**Crystals that contain yttrium: calculated Young's modulus, maximum zone-centre phonon frequency without LO shift, minimum direct gap and density**

Here we compare 10 crystals that contain yttrium in terms of their Young's modulus, maximum zone-centre phonon frequency without LO shift, minimum direct gap and density. The values were computed with PBE, using the unnamed code.

```
crystal,Young's modulus (GPa),"max. phonon at Γ, no LO shift (cm⁻¹)",minimum direct gap (eV),density (g/cm³)
YScTa2O8 (C2),162,788.61,3.96,7.25
LuYAl2O6 (Imm2),245,732.37,4.53,6.66
YScInN3 (Imm2),240,516.24,1.54,6.13
La2YAl3O9 (P-3m1),294,784.06,3.50,6.06
YGaIn2O6 (P-6m2),122,650.68,1.51,5.93
LaYNb2O8 (C2),89,781.79,3.83,5.57
YGaO3 (R32),156,606.14,3.19,5.53
YSc2GaN4 (R3m),224,615.26,1.50,5.34
YAlO3 (Imma),250,733.82,4.40,5.24
YAl2N3 (P-3m1),290,699.32,1.47,4.86
```

Knowing the maximum zone-centre phonon frequency without LO shift of a crystal here tells us little about its Young's modulus, since the two do not appear to be related in any clear way. Of the crystals in the table, La2YAl3O9 has the highest Young's modulus, at 294 GPa, and LaYNb2O8 the lowest, at 89 GPa.

Averaged over the 4 crystals that contain aluminium, the Young's modulus is 270 GPa, compared with 166 GPa for the remaining ones. It is instructive to look at YScTa2O8 and La2YAl3O9. Their maximum zone-centre phonon frequency without LO shift hardly differs (788.61 cm⁻¹, 784.06 cm⁻¹), but the Young's modulus of YScTa2O8 is 162 GPa and that of La2YAl3O9 is 294 GPa.